Computed band gaps for crystals that contain potassium

Calculations with r2SCAN in GPAW gave the band gaps of 11 crystals that contain potassium, which are collected in the table below. These calculations were based on structures that had earlier been relaxed with PBE. The mean atomic mass did not come from the calculations. It was obtained directly from the formula of each crystal.

```
crystal               band gap (eV)  mean atomic mass (u)
K3Bi (P6_3/mmc)               0.415                 81.57
K3As (P6_3/mmc)               0.460                 48.05
KCl (rock salt)               5.684                 37.27
K2Sn2SbP (P3m1)               0.366                 78.06
K3P (P6_3/mmc)                0.555                 37.07
K2ZrAlBO6 (R3m)               4.093                 27.56
KTlCl2 (P4/mmm)               3.168                 78.59
K2SnAs2S6 (P-3)               1.282                 49.01
KInPt (half-Heusler)          0.000                116.33
K2ClF (P4/mmm)                5.624                 33.16
K3Sb (P6_3/mmc)               0.760                 59.76
```

Of the crystals in the table, KCl had the largest band gap, at 5.684 eV, and KInPt the smallest, at 0.000 eV. The table showed a tendency for the mean atomic mass to be lower in crystals where the band gap was larger. One exception was KTlCl2, whose band gap of 3.168 eV was larger than the 0.460 eV of K3As, while its mean atomic mass, 78.59 u, was higher than that of K3As, 48.05 u. The series K3P 0.555 eV, K3As 0.460 eV, K3Sb 0.760 eV, K3Bi 0.415 eV differed only in one element, taken from successive rows of the same group, yet the band gap went up at some steps and down at others. The 3 crystals that contain chlorine had a mean band gap of 4.825 eV, compared with 0.991 eV for the others.